### Films with (11-20) faces that contain carbon: work function, mean nearest-neighbour distance, surface energy and density of states near the Fermi level

The following data cover 11 films with (11-20) faces that contain carbon. Their work function, mean nearest-neighbour distance, surface energy and density of states near the Fermi level were calculated with LDA, using the unnamed code.

| crystal | crystal structure | film | work function (eV) | mean nearest-neighbour distance (Å) | surface energy (J/m²) | DOS within 0.2 eV of the Fermi level (states/eV per atom) |
|---|---|---|---|---|---|---|
| MoSiC2(11-20) | P6_3mc | 4.6 Å | 4.93 | 1.848 | 2.14 | 0.315 |
| SiGe2C(11-20) | R3m | 7.1 Å | 4.65 | 1.994 | 1.02 | 0.233 |
| TiTa3C3(11-20) | R3m | 6.1 Å | 4.09 | 2.036 | 3.92 | 0.669 |
| TiMo3C2N2(11-20) | P-3m1 | 7.1 Å | 4.19 | 2.054 | 3.50 | 0.578 |
| TiWC2(11-20) | R-3m | 4.5 Å | 4.55 | 2.068 | 3.71 | 0.503 |
| TaNbC2(11-20) | P-6m2 | 9.2 Å | 4.40 | 2.069 | 2.65 | 0.357 |
| WMo2C3(11-20) | P-6m2 | 5.8 Å | 4.69 | 2.070 | 4.08 | 0.572 |
| SiSn2C(11-20) | R3m | 5.8 Å | 4.77 | 2.093 | 0.84 | 0.507 |
| TiTaNbC3(11-20) | P3m1 | 7.7 Å | 4.16 | 2.098 | 3.89 | 0.375 |
| Si3Ge3Sn2C2(11-20) | R3m | 5.6 Å | 4.87 | 2.125 | 0.68 | 0.304 |
| YTaC2(11-20) | R-3m | 8.1 Å | 3.68 | 2.190 | 2.88 | 0.317 |

There is no evident connection here between work function and mean nearest-neighbour distance.